Point defects in crystals that contain scandium: distance to the site's neighbours, maximum gap near the Fermi level and change in volume per atom

Calculations with r2SCAN in VASP provide the distance to the site's neighbours, maximum gap near the Fermi level and change in volume per atom of the 10 point defects in crystals that contain scandium gathered in the table below.

```
crystal     crystal structure                      defect  mean distance to neighbours (Å)  max. gap near the Fermi level (eV)  change in volume (%)
YSc3AlN5                   Cm  Si-doped, cell of 30 atoms                             2.53                                0.46                 5.254
Sc5InN6                  Cmmm  Ti-doped, cell of 24 atoms                             2.18                                0.46                -1.710
YSc2N3                 I4/mmm   O-doped, cell of 30 atoms                             2.36                                0.46                -0.388
Sc5AlN6                  P2/m  Se-doped, cell of 24 atoms                             2.46                                0.51                 6.545
YScInN3                  C2/m                    16.7% Cd                             2.49                                1.64                 0.382
ScTaO4                     Pc                     6.25% N                             2.21                                1.75                 0.406
Sc3Ga2InN6                 Cm   O-doped, cell of 24 atoms                             2.28                                1.81                 0.139
Sr3Sc2O6               I4/mmm  Ba-doped, cell of 33 atoms                             2.72                                2.76                 1.745
La3ScO6                  Amm2                     8.33% F                             2.71                                3.75                 1.202
YScO3                     R3c                    16.7% Cl                             2.69                                4.48                15.114
```

The largest distance to the site's neighbours in the table belongs to Ba-doped Sr3Sc2O6 and the smallest to Ti-doped Sc5InN6, the two values being 2.72 Å and 2.18 Å. The distance to the site's neighbours broadly follows the change in volume per atom, so that crystals whose change in volume per atom is larger tend to have a distance to the site's neighbours that is larger too. The tendency does not hold everywhere. Compared with La3ScO6 with 8.33% F, Se-doped Sc5AlN6 has the larger change in volume per atom (6.545 % against 1.202 %) but a distance to the site's neighbours that is smaller, 2.46 Å against 2.71 Å. Averaged over the 3 crystals that contain indium, the distance to the site's neighbours comes to 2.32 Å, compared with 2.53 Å for the remainder.